## Data brief on crystals of two elements: shear modulus, linear thermal expansion coefficient at 300 K and Grüneisen parameter

The table holds calculated shear modulus, linear thermal expansion coefficient at 300 K and Grüneisen parameter for 10 crystals of two elements. All runs used PET-OMAD-S in UPET.

| crystal | shear modulus (GPa) | linear thermal expansion at 300 K (×10⁻⁶/K) | Grüneisen parameter at 300 K |
|---|---|---|---|
| HfIr3 (Cu3Au type) | 151.5 | 7 | 2.261 |
| Be5Pt (F-43m) | 143.2 | 11 | 1.613 |
| MoSb (WC type) | 73.8 | 7 | 1.348 |
| LuNi2 (cubic Laves) | 57.2 | 12 | 1.758 |
| LaIr2 (cubic Laves) | 55.2 | 9 | 2.174 |
| CaSi (Cmcm) | 41.0 | 13 | 1.318 |
| Nb3W (Fm-3m) | 34.5 | 7 | 1.659 |
| Hg2Pt (P4/mmm) | 29.0 | 10 | 1.514 |
| Ga2Pd (antifluorite) | 19.6 | 14 | 1.896 |
| CsBr (CsCl type) | 9.1 | 52 | 2.231 |

Sorting by Grüneisen parameter does not bring the linear thermal expansion coefficient at 300 K into any recognisable order. HfIr3 has the largest Grüneisen parameter here (2.261), while CaSi has the smallest (1.318). I note that HfIr3 and CsBr are close in Grüneisen parameter, 2.261 versus 2.231, yet far apart in linear thermal expansion coefficient at 300 K, 7 ×10⁻⁶/K versus 52 ×10⁻⁶/K.